The following table gives electron affinity and minimum direct gap for 10 films that contain fluorine. The values were obtained with LDA, as implemented in GPAW. The geometries were taken from an earlier relaxation with r2SCAN.

```
crystal,crystal structure,film,electron affinity (eV),minimum direct gap (eV)
BaCdAsF(100),P4/nmm,8.8 Å,2.9,0.81
Ca2SF2(10-11),P-3m1,9.0 Å,1.5,1.09
Cs2PtH3F3(110),Fmm2,12.4 Å,3.3,2.26
GaInF6(11-20),R-3,12.9 Å,6.9,3.11
RbNaF2(110),P4/mmm,13.2 Å,1.3,4.52
PbF2(001),Pnma,3.8 Å,2.3,4.62
RbAsF6(11-20),R-3,7.6 Å,4.0,5.42
K2SiF6(110),Fm-3m,8.6 Å,1.8,6.52
BeF2(0001),P3_121,7.0 Å,2.5,6.78
CaF2(111),fluorite,18.8 Å,1.7,6.96
```

Among these crystals, the electron affinity is largest for GaInF6(11-20), at 6.9 eV, and smallest for RbNaF2(110), at 1.3 eV. For these crystals, the electron affinity and the minimum direct gap appear unrelated.